**Crystals that contain molybdenum: elastic constant C12, density and volume per atom**

For 10 crystals that contain molybdenum I ran PBE calculations in CP2K 2026.2. The table gives the resulting elastic constant C12, density and volume per atom.

```
crystal,structure,C12 (GPa),density (g/cm³),volume per atom (Å³)
Li6MoO6,R-3,65,2.95,10.1
MoN,NiAs type,240,8.98,10.2
MoSi2,P6_222,73,6.22,13.5
BaMoO3,cubic perovskite,115,6.84,13.7
ReMoO6,P4mm,214,5.73,13.7
TiMoSeS,P3m1,90,6.69,15.8
NbRuMo2,Heusler,182,10.13,15.8
TiNbMo2,Heusler,148,8.40,16.4
NbMo2,I4/mmm,142,9.47,16.6
MoPb2,P6_222,57,12.38,22.8
```

I find no clear relation between the elastic constant C12 and the volume per atom in this table. Of all entries, MoN has the highest elastic constant C12 (240 GPa) and MoPb2 the lowest (57 GPa).